**Transverse speed of sound, elastic constant C33 and elastic constant C11 in a set of crystals that contain tin**

For 12 crystals that contain tin, the table lists the transverse speed of sound, elastic constant C33 and elastic constant C11 as computed with PET-OMat-S. I ran all calculations in UPET.

| crystal | structure | transverse speed of sound (km/s) | C33 (GPa) | C11 (GPa) |
|---|---|---|---|---|
| HfSi5SnC5 | P3m1 | 4.827 | 458.65 | 318.57 |
| SnC | P6_3mc | 3.694 | 272.87 | 245.33 |
| TiCo6Si3Sn3 | P3m1 | 3.116 | 372.94 | 244.77 |
| LaRu3Sn2 | P6/mmm | 2.428 | 260.59 | 175.59 |
| Zr3Sn3N8 | R3 | 2.424 | 188.95 | 173.34 |
| Sn3N4 | P6_3/m | 2.268 | 240.27 | 148.22 |
| CuPd2Sn | P3m1 | 1.436 | 183.53 | 107.48 |
| Hg3SnTe2S2 | P4/mmm | 1.379 | 47.47 | 80.43 |
| MnCuAgSnSe4 | I-4 | 1.719 | 61.79 | 62.60 |
| BaSn2 | P-3m1 | 1.702 | 34.49 | 58.99 |
| HgSnTeS | P4/mmm | 1.612 | 134.62 | 54.47 |
| KSnAs | P6_3mc | 1.913 | 33.71 | 49.16 |

I find the highest transverse speed of sound for HfSi5SnC5 and the lowest for Hg3SnTe2S2, at 4.827 km/s and 1.379 km/s respectively. Crystals with a higher transverse speed of sound tend to have a higher elastic constant C33 as well. An exception is found for KSnAs and CuPd2Sn: the transverse speed of sound of KSnAs is higher (1.913 km/s against 1.436 km/s), yet its elastic constant C33 is lower (33.71 GPa against 183.53 GPa).